### Table of longitudinal speed of sound, c-axis product of resistivity and mean free path and c-axis Drude plasma energy for crystals of space group P4mm

I ran PBEsol calculations in VASP for 10 crystals of space group P4mm. The table gives their longitudinal speed of sound, c-axis product of resistivity and mean free path and c-axis Drude plasma energy.

| crystal | longitudinal speed of sound (km/s) | c-axis product of resistivity and mean free path (×10⁻¹⁶ Ω m²) | c-axis Drude plasma energy (eV) |
|---|---|---|---|
| TaAl3Rh2 | 5.57 | 19.0 | 2.96 |
| W2Si3Ge | 6.66 | 37.0 | 3.07 |
| Nb2Cr2CN | 8.20 | 22.0 | 3.36 |
| Al3CoNiRu | 7.05 | 25.9 | 3.36 |
| Al3CoNiRh | 6.78 | 14.1 | 4.11 |
| Al3NiPtIr | 5.27 | 15.3 | 5.09 |
| IrRuSiGe | 5.15 | 10.0 | 5.33 |
| TaAlCoIr | 5.31 | 9.0 | 5.69 |
| TiTaW2 | 4.58 | 7.1 | 5.95 |
| TaNbW2 | 4.94 | 7.7 | 7.39 |

Crystals with a larger c-axis product of resistivity and mean free path mostly have a higher longitudinal speed of sound as well. It is a tendency, not a strict rule. Compare TaAl3Rh2 with Al3CoNiRh. TaAl3Rh2 has the larger c-axis product of resistivity and mean free path of the two, 19.0 ×10⁻¹⁶ Ω m² against 14.1 ×10⁻¹⁶ Ω m². Its longitudinal speed of sound is still lower, 5.57 km/s against 6.78 km/s. Likewise, W2Si3Ge and Nb2Cr2CN do not follow it. For c-axis product of resistivity and mean free path, W2Si3Ge comes out at 37.0 ×10⁻¹⁶ Ω m² and Nb2Cr2CN at 22.0 ×10⁻¹⁶ Ω m², so W2Si3Ge has the larger c-axis product of resistivity and mean free path. For longitudinal speed of sound, W2Si3Ge gives 6.66 km/s and Nb2Cr2CN gives 8.20 km/s, so the longitudinal speed of sound of W2Si3Ge is lower.